Results for films that contain titanium: work function, surface energy and density of states near the Fermi level

Below are calculated work function, surface energy and density of states near the Fermi level for 6 films that contain titanium. The values come from PBE calculations run in GPAW 26.7.0.

```
crystal       crystal structure    film  work function (eV)  surface energy (J/m²)  DOS within 0.2 eV of the Fermi level (states/eV per atom)
HfTiN2(100)              P4/nmm   9.4 Å                3.46                   2.48                                                        0.4
Zr2TiC3(001)               Immm  14.6 Å                3.21                   3.16                                                        0.3
TiW(010)                   Cmmm  11.4 Å                4.56                   2.40                                                        1.5
TiTaRe2(110)            Heusler   8.9 Å                4.69                   3.02                                                        0.9
TiWSi2(010)               P-6m2   7.4 Å                3.90                   2.07                                                        0.8
Ti2RuRe(110)            Heusler   6.6 Å                4.68                   2.73                                                        1.2
```

The density of states near the Fermi level follows the work function in most cases: a larger work function, a higher density of states near the Fermi level. TiTaRe2(110) has a larger work function than TiW(010), 4.69 eV against 4.56 eV, but a lower density of states near the Fermi level, 0.9 states/eV per atom against 1.5 states/eV per atom. This runs against the trend.